Computed effective hole mass and lattice parameter a for crystals of space group R3 that contain oxygen

Runs in VASP with rev-vdW-DF2 gave the effective hole mass and lattice parameter a of the 6 crystals of space group R3 that contain oxygen listed in the table.

```
crystal,hole mass (mₑ),a (Å)
NbSn2BiO6,0.672,5.6064
MgHf2GeO6,5.186,5.4420
MgGeSn2O6,1.987,5.4348
MgTi2GeO6,6.914,5.1746
TiZn2GeO6,2.801,5.0877
MgSi2GeO6,1.270,4.7325
```

No clear tendency linked the lattice parameter a to the effective hole mass among these crystals. The lattice parameter a was largest for NbSn2BiO6 (5.6064 Å) and smallest for MgSi2GeO6 (4.7325 Å).

Some of these crystals exist only on paper. Calculations of this kind gave no indication whether all of them can be made.